In the table, 10 crystals of space group Imm2 appear with their Young's modulus and transverse speed of sound. Each value was calculated with MACE-MPA-0 in MACE.

```
crystal         Young's modulus (GPa)  transverse speed of sound (km/s)
Ti3Al3CoIr2Ru3                    299                               3.5
Ta2NbN3                           281                               2.9
ZrTiCrN3                          245                               3.8
ZnSiO3                            244                               4.3
HfVP2                             225                               3.4
Mg2Zn2SiSnO8                      154                               3.4
GaIn2AsN2                          89                               2.3
Al3SbAs2                           79                               2.8
ZnCd4Te5                           35                               1.6
MnCd4Te5                           34                               1.5
```

- As a rule, though not without exceptions, the crystals with the higher transverse speed of sound were also those with the higher Young's modulus.
- One exception was ZnSiO3. Its transverse speed of sound of 4.3 km/s was higher than the 3.5 km/s of Ti3Al3CoIr2Ru3, but its Young's modulus of 244 GPa was lower than the 299 GPa of Ti3Al3CoIr2Ru3.
- Reading down the column, we found the highest transverse speed of sound for ZnSiO3 (4.3 km/s) and the lowest transverse speed of sound for MnCd4Te5 (1.5 km/s).